Calculations with PBEsol in VASP 6.6.1 give the transverse speed of sound and elastic constant C33 of the 14 crystals that contain indium listed in the table below. Unlike the other columns, the mean atomic mass is not calculated but follows from the formula alone.

<table>
<tr><th>crystal</th><th>structure</th><th>mean atomic mass (u)</th><th>transverse speed of sound (km/s)</th><th>C33 (GPa)</th></tr>
<tr><td>InBiTe2</td><td>R-3m</td><td>144.8</td><td>1.747</td><td>47.8</td></tr>
<tr><td>In4BiP3</td><td>I-42m</td><td>95.1</td><td>2.147</td><td>78.3</td></tr>
<tr><td>In4As3P</td><td>R3m</td><td>89.4</td><td>2.265</td><td>107.8</td></tr>
<tr><td>AlInSbP</td><td>R3m</td><td>73.6</td><td>2.569</td><td>112.7</td></tr>
<tr><td>In2PN</td><td>P-4m2</td><td>68.7</td><td>2.497</td><td>117.4</td></tr>
<tr><td>AlIn3P4</td><td>P-4m2</td><td>61.9</td><td>2.861</td><td>100.2</td></tr>
<tr><td>Ga4In3P7</td><td>R3m</td><td>60.0</td><td>3.045</td><td>153.1</td></tr>
<tr><td>Ga4InP5</td><td>I-4</td><td>54.9</td><td>3.328</td><td>125.1</td></tr>
<tr><td>ScInW2O8</td><td>P-3m1</td><td>54.6</td><td>1.869</td><td>40.2</td></tr>
<tr><td>Ga5InP6</td><td>P3m1</td><td>54.1</td><td>3.326</td><td>181.1</td></tr>
<tr><td>YInO3</td><td>R32</td><td>50.3</td><td>3.117</td><td>194.2</td></tr>
<tr><td>Y2AlInN4</td><td>R3m</td><td>47.0</td><td>3.868</td><td>361.4</td></tr>
<tr><td>Y3Sc2InN6</td><td>P-3m1</td><td>46.3</td><td>4.459</td><td>353.9</td></tr>
<tr><td>Al3InP4</td><td>P-4m2</td><td>40.0</td><td>3.681</td><td>116.8</td></tr>
</table>

As a broad tendency, the crystals with the higher elastic constant C33 are also those with the higher transverse speed of sound, but the tendency admits exceptions. One departure from the rule is found in Ga4In3P7, whose elastic constant C33 of 153.1 GPa is higher than the 116.8 GPa of Al3InP4, while its transverse speed of sound of 3.045 km/s is lower than the 3.681 km/s of Al3InP4. The 3 crystals that contain yttrium have a mean elastic constant C33 of 303.2 GPa, the others one of 107.3 GPa. For In2PN the elastic constant C33 is 117.4 GPa, for Al3InP4 it is 116.8 GPa, hardly different. The transverse speed of sound of the two, 2.497 km/s and 3.681 km/s, differs clearly. The elastic constant C33 spans a range from 40.2 GPa for ScInW2O8 up to 361.4 GPa for Y2AlInN4.